Here we have 12 crystals that contain selenium. For each one the table gives the effective electron mass and minimum direct gap. These are calculated values, from GLLB-SC runs in GPAW 26.7.0. The structures used here were not relaxed with the same method. They had been relaxed with rev-vdW-DF2 first.

```
crystal     structure  electron mass (mₑ)  minimum direct gap (eV)
MoTeSe         P6_3mc               0.541                     1.54
GeSnSeS        P2_1/m               0.235                     1.56
Ge8Se7S            Cm               0.258                     1.56
Ge8TeSe4S3         Pm               0.262                     1.29
Ge2SeS         P2_1/m               0.277                     1.80
PbSe             Cmcm               0.157                     1.62
Sn2SeS         P2_1/m               0.220                     1.30
Ge7SnSe6S2         Pm               0.258                     1.47
MoSe2        P6_3/mmc               0.575                     1.80
Ge3SnSe3S          Pm               0.398                     1.40
WMo3Te3Se5       P3m1               0.703                     0.76
W3MoTe3Se5       P3m1               0.468                     0.80
```

In this table, knowing the minimum direct gap of a crystal tells you little about its effective electron mass. The two are not clearly linked. Which crystal has the largest effective electron mass? It is WMo3Te3Se5, at 0.703 mₑ. The smallest belongs to PbSe, at 0.157 mₑ.